# Distance to the site's neighbours, substitution energy and change in volume per atom across nitrogen-doped crystals

We calculate the distance to the site's neighbours, substitution energy and change in volume per atom of 8 nitrogen-doped crystals with PBE, using CP2K, and collect the results below.

\begin{tabular}{lrrrrr}
\hline
crystal & crystal structure & defect & mean distance to neighbours (Å) & substitution energy (eV) & change in volume (\%) \\
\hline
SiGe & Imm2 & N-doped, −1\% biaxial strain in the (001) plane, cell of 32 atoms & 2.2237 & 0.546 & -4.57 \\
AlGa2InP4 & P-4m2 & N-doped, cell of 32 atoms & 2.0677 & 0.672 & -3.58 \\
NiAsSe & P2\_13 & N-doped, cell of 24 atoms & 2.1838 & 2.683 & -3.52 \\
Si3Ge5 & P-43m & N-doped, cell of 32 atoms & 2.1534 & 1.933 & -3.13 \\
Zr2Ge2PCl & P4mm & N-doped, cell of 24 atoms & 2.5903 & 1.682 & -1.99 \\
Si4SnC5 & Cm & N-doped, cell of 30 atoms & 1.9075 & -0.207 & -0.60 \\
BaSrNb2O6 & Fm-3m & N-doped, cell of 30 atoms & 1.9753 & 2.368 & 0.19 \\
W3MoO12 & Amm2 & N-doped, cell of 32 atoms & 1.7149 & 4.305 & 0.25 \\
\hline
\end{tabular}

N-doped W3MoO12 has the largest change in volume per atom in the table, at 0.25 %, and N-doped SiGe the smallest, at −4.57 %. In general, where the change in volume per atom is larger, the distance to the site's neighbours is smaller. Compare N-doped Zr2Ge2PCl and N-doped AlGa2InP4. The change in volume per atom of N-doped Zr2Ge2PCl is larger, −1.99 % against −3.58 %, yet its distance to the site's neighbours of 2.5903 Å is larger than the 2.0677 Å of N-doped AlGa2InP4. Crystals that contain germanium, 3 in all, average −3.23 % in change in volume per atom, against −1.45 % for the remainder.

We treat the defects as neutral and take their energies for atoms exchanged with the pure elements.